Values of distance to the site's neighbours, change in volume per atom and density of states near the Fermi level for 20 point defects in crystals that contain zirconium are given below. They were computed with VASP using PBE.

\begin{tabular}{lrrrrr}
\hline
crystal & crystal structure & defect & mean distance to neighbours (Å) & change in volume (\%) & DOS within 0.4 eV of the Fermi level (states/eV per atom) \\
\hline
Zr7HfN8 & I4/mmm & 14.3\% Sn & 2.34 & 2.69 & 0.317 \\
Zr2HfTiN4 & P4/mmm & 25\% W & 2.22 & -2.39 & 0.391 \\
ZrTaC2 & R-3m & Ti-doped, cell of 28 atoms & 2.24 & -0.44 & 0.277 \\
Zr & hcp & 2.78\% Hf & 3.20 & -0.08 & 1.116 \\
Zr2Hf3N5 & R-3m & Sc-doped, cell of 30 atoms & 2.27 & -0.39 & 0.307 \\
ZrHfN2 & P4/mmm & W-doped, cell of 32 atoms & 2.26 & -1.13 & 0.311 \\
Zr2CN & P4/mmm & B-doped, cell of 32 atoms & 2.35 & 1.23 & 0.223 \\
ZrHf2C3 & Immm & B-doped, cell of 30 atoms & 2.38 & 0.66 & 0.166 \\
Zr2Hf5N7 & Immm & 20\% Ta & 2.27 & -1.14 & 0.326 \\
ZrAs & P6\_3/mmc & Si-doped, cell of 32 atoms & 2.78 & -0.06 & 0.366 \\
Zr2Hf2CN3 & R3m & 8.33\% O & 2.36 & 0.14 & 0.283 \\
ZrWC & P3m1 & Hf-doped, cell of 27 atoms & 2.27 & -0.27 & 0.542 \\
Zr2Hf2C3N & C2/m & 12.5\% Nb, +0.8\% biaxial strain in the (10-10) plane & 2.30 & -0.43 & 0.210 \\
Zr4HfN5 & I4/m & Cl-doped, cell of 40 atoms & 2.55 & 2.63 & 0.353 \\
SrZrIn6 & P4/mmm & 8.33\% Al & 3.25 & -2.05 & 0.509 \\
ZrTa2Nb3N6 & Amm2 & 8.33\% O & 2.27 & 0.38 & 0.255 \\
ZrN & rock salt & 25\% P & 2.40 & 14.03 & 0.395 \\
ZrHfTi2Si4 & Pm & 6.25\% As & 2.69 & 0.42 & 0.387 \\
ZrHfTi2N4 & Cmmm & W-doped, cell of 32 atoms & 2.18 & -1.08 & 0.434 \\
ZrTi2N3 & P-3m1 & Hf-doped, cell of 24 atoms & 2.23 & -0.26 & 0.389 \\
\hline
\end{tabular}

In this table, density of states near the Fermi level does not follow change in volume per atom in any clear way. Density of states near the Fermi level: maximum 1.116 states/eV per atom for Zr with 2.78% Hf, minimum 0.166 states/eV per atom for B-doped ZrHf2C3.